**Computed values of density of states near the Fermi level and formation energy for crystals of space group Fmm2 that contain chlorine**

This table presents the density of states near the Fermi level and formation energy of 6 crystals of space group Fmm2 that contain chlorine. The values were computed with PBEsol using VASP 6.6.1. Unlike the other columns, the mean atomic mass is determined by the formula alone and was not calculated.

\begin{tabular}{lrrr}
\hline
crystal & DOS within 0.2 eV of the Fermi level (states/eV per atom) & mean atomic mass (u) & formation energy (eV/atom) \\
\hline
Na3SbAs2Cl2 & 0.376 & 51.43 & -0.671 \\
Na2OsBr3Cl3 & 0.513 & 64.70 & -0.932 \\
K2OsBr3Cl3 & 0.527 & 68.28 & -1.105 \\
Rb2OsBr3Cl3 & 0.570 & 78.58 & -1.136 \\
Cs2OsBr3Cl3 & 0.639 & 89.12 & -1.176 \\
Tl2OsBr3Cl3 & 0.496 & 105.01 & -0.673 \\
\hline
\end{tabular}

At the upper end of the range of densities of states near the Fermi level stands Cs2OsBr3Cl3 with 0.639 states/eV per atom, and at the lower end Na3SbAs2Cl2 with 0.376 states/eV per atom. Sorting the table by formation energy gives the opposite order to sorting it by density of states near the Fermi level, without exception.

Along the series Na2OsBr3Cl3 0.513 states/eV per atom, K2OsBr3Cl3 0.527 states/eV per atom, Rb2OsBr3Cl3 0.570 states/eV per atom, Cs2OsBr3Cl3 0.639 states/eV per atom, which differ only in one element from the same group, the density of states near the Fermi level becomes larger at each step. With formation energies of -0.671 eV/atom and -0.673 eV/atom, Na3SbAs2Cl2 and Tl2OsBr3Cl3 are almost alike in this respect, whereas their densities of states near the Fermi level, 0.376 states/eV per atom and 0.496 states/eV per atom, are clearly apart.

Not every crystal considered here is necessarily one that can be made, because calculations of this kind do not show this, and some exist only on paper.